The table below lists the mean nearest-neighbour distance and band gap of 8 crystals of space group Cmmm. All values were calculated with rVV10 in VASP 6.6.1.

```
crystal  mean nearest-neighbour distance (Å)  band gap (eV)
MgBeC4                                  1.49           2.10
TiSi3O8                                 1.81           1.66
TiMo                                    2.69           0.00
Y2PF3                                   2.28           0.79
Si3SnO8                                 1.83           2.80
TaMo                                    2.79           0.00
Si3GeO8                                 1.80           3.23
WMo                                     2.77           0.00
```

The mean nearest-neighbour distance and the band gap tend to move in opposite directions here: a larger mean nearest-neighbour distance usually comes with a smaller band gap. Compare Si3SnO8 with MgBeC4. Although Si3SnO8 has the larger mean nearest-neighbour distance (1.83 Å versus 1.49 Å), its band gap of 2.80 eV is larger than the 2.10 eV of MgBeC4. Of all the crystals listed, TaMo has the largest mean nearest-neighbour distance, at 2.79 Å. The smallest value belongs to MgBeC4, at 1.49 Å. Compare TiSi3O8 and Si3GeO8. Their mean nearest-neighbour distances are almost equal, 1.81 Å and 1.80 Å, while the band gap is 1.66 eV for TiSi3O8 and 3.23 eV for Si3GeO8.